Computed formation energy and minimum optical phonon frequency across crystals that contain carbon

The following table gathers 13 crystals that contain carbon, together with their formation energy and minimum optical phonon frequency as calculated at the PBEsol level in the unnamed code.

| crystal | structure | formation energy (eV/atom) | min. optical phonon at Γ (cm⁻¹) |
|---|---|---|---|
| SiCN2 | Pmn2_1 | −0.1085 | 154.9 |
| TaNb2C3 | R32 | −0.2237 | 160.2 |
| TaCrC2 | R-3m | −0.2543 | 153.9 |
| Ti3CdC | Pm-3m | −0.5165 | 161.2 |
| Hf3Al2WC2 | P3m1 | −0.5783 | 57.3 |
| Ti6ZnAlC2 | P4/mmm | −0.5972 | 144.2 |
| ZrMo2CN2 | P3m1 | −0.6252 | 103.2 |
| Ta6NbC7 | Immm | −0.6811 | 99.8 |
| HfTa2Nb2C5 | Imm2 | −0.7412 | 114.5 |
| Nb2AsC | P6_3/mmc | −0.7473 | 114.9 |
| Ti8Mo4CN3 | P-3m1 | −0.8057 | −76.8 |
| Hf4SiC3 | P6_3/mmc | −0.9564 | 43.2 |
| Zr4C3O | R-3m | −1.4200 | 102.9 |

If you plot the formation energy against the minimum optical phonon frequency, most points follow a rising trend, so a higher minimum optical phonon frequency usually means a higher formation energy. You can see an exception in Nb2AsC and Hf3Al2WC2: Nb2AsC has the higher minimum optical phonon frequency of the two, 114.9 cm⁻¹ compared with 57.3 cm⁻¹, and still its formation energy (−0.7473 eV/atom) is lower than that of Hf3Al2WC2 (−0.5783 eV/atom). The phonon table follows the common convention of printing imaginary frequencies as negative numbers. A structure with one or more of them is not stable in the form that was calculated.